Here we collect the gap between filled and empty levels, outward shift of the neighbours and defect formation energy of 13 sulfur vacancies. Every value was calculated with PBEsol, using the unnamed code.

| crystal | crystal structure | defect | gap between filled and empty levels (eV) | mean outward shift of neighbours (Å) | defect formation energy (eV) |
|---|---|---|---|---|---|
| SiSnSe2S2 | C2 | S vacancy, +3% biaxial strain in the (001) plane, cell of 29 atoms | 1.5 | -0.209 | 1.633 |
| Zn3Cd4SeS6 | R3m | S vacancy (site 6 of 6), cell of 41 atoms | 0.8 | -0.378 | 2.577 |
| ScZrAgS4 | Imma | S vacancy (next to 1 Ag, 1 Sc and 2 Zr), cell of 27 atoms | 0.6 | -0.421 | 3.337 |
| AgHgAsS3 | Cc | S vacancy (next to 2 Ag, 1 As and 1 Hg), cell of 35 atoms | 0.9 | -0.276 | 1.657 |
| Ge2SeS | – | S vacancy, sheet, cell of 35 atoms | 0.6 | -0.388 | 2.143 |
| Li2S | antifluorite | S vacancy, cell of 47 atoms | 1.2 | 0.007 | 4.698 |
| Zn2Cd2SeS3 | P3m1 | S vacancy (next to 4 Cd), cell of 31 atoms | 1.2 | -0.379 | 2.658 |
| SiS2 | I-42d | S vacancy, cell of 23 atoms | 2.7 | -0.335 | 1.215 |
| Ta4SeS3N4 | I4mm | S vacancy (next to 4 N, 4 S and 5 Ta), cell of 23 atoms | 0.0 | -0.060 | 1.662 |
| GaInS2 | – | S vacancy (next to 3 In), sheet, cell of 35 atoms | 1.3 | -0.249 | 1.755 |
| ZnS | R3m | S vacancy (site 5 of 5), cell of 29 atoms | 2.0 | -0.259 | 2.051 |
| TiS3 | – | S vacancy (3-fold site), sheet, cell of 31 atoms | 0.2 | -0.991 | 0.480 |
| Sn2TeS3 | R-3m | S vacancy, cell of 23 atoms | 0.0 | 0.101 | 1.217 |

Knowing the gap between filled and empty levels of a crystal here tells you little about its outward shift of the neighbours.

We treat the defects as neutral, with energies given for exchange of atoms with the pure elements.